# Formation energies for a set of crystals of space group P2/m

Here we list formation energies for 12 crystals of space group P2/m. The calculations used PBEsol and were run in VASP 6.6.1. Unlike the other values, the mean atomic mass does not come from the calculations. It is fixed by the formula.

| crystal | mean atomic mass (u) | formation energy (eV/atom) |
|---|---|---|
| V6CN5 | 32 | −1.094 |
| Zr2Hf3CrN6 | 71 | −1.685 |
| Y4Sc3InN8 | 45 | −1.665 |
| Ti7MoN8 | 34 | −1.765 |
| MgInTe2I | 104 | −0.439 |
| Sn3TeSe2 | 107 | −0.376 |
| Al5Cd3 | 59 | 0.135 |
| LiPdPt3 | 140 | −0.301 |
| Pb6Te5Se | 163 | −0.397 |
| CrFeB8 | 19 | −0.294 |
| CrRuB8 | 24 | −0.195 |
| TiNbAs2Cl2 | 60 | −0.833 |

The formation energy is highest for Al5Cd3 and lowest for Ti7MoN8. The values are 0.135 eV/atom and −1.765 eV/atom. Knowing the formation energy of a crystal here does not help predict its mean atomic mass.